# Surface energy and work function in films with (010) faces from calculations

Here, 9 films with (010) faces are listed with their surface energy and work function. Each value was computed with LDA in Quantum ESPRESSO.

| crystal | crystal structure | film | surface energy (J/m²) | work function (eV) |
|---|---|---|---|---|
| NiMo2B2(010) | Immm | 9.0 Å | 3.6 | 5.410 |
| W3Mo(010) | Cmmm | 4.4 Å | 3.4 | 4.790 |
| TiTaW2(010) | Cmm2 | 4.5 Å | 3.0 | 4.846 |
| TiSi(010) | Pnma | 7.2 Å | 2.3 | 4.206 |
| TiTaAl4(010) | Amm2 | 3.9 Å | 2.1 | 4.397 |
| Li2TaSbN4(010) | C2/m | 6.1 Å | 2.0 | 5.472 |
| TiTaSi4(010) | P2_1/m | 3.6 Å | 1.9 | 4.594 |
| Mn3SeS2(010) | Immm | 7.3 Å | 0.6 | 4.195 |
| PdSe2(010) | Pa-3 | 9.4 Å | 0.5 | 4.961 |

In this table, the work function and the surface energy are not clearly related. The 4 crystals that contain titanium have a mean work function of 4.511 eV. The other crystals have a mean work function of 4.966 eV. Of all crystals in the table, Li2TaSbN4(010) has the largest work function, at 5.472 eV. Mn3SeS2(010) has the smallest work function, at 4.195 eV. In work function, TiSi(010) and Mn3SeS2(010) are very close, at 4.206 eV and 4.195 eV. In surface energy, they are far apart, at 2.3 J/m² and 0.6 J/m².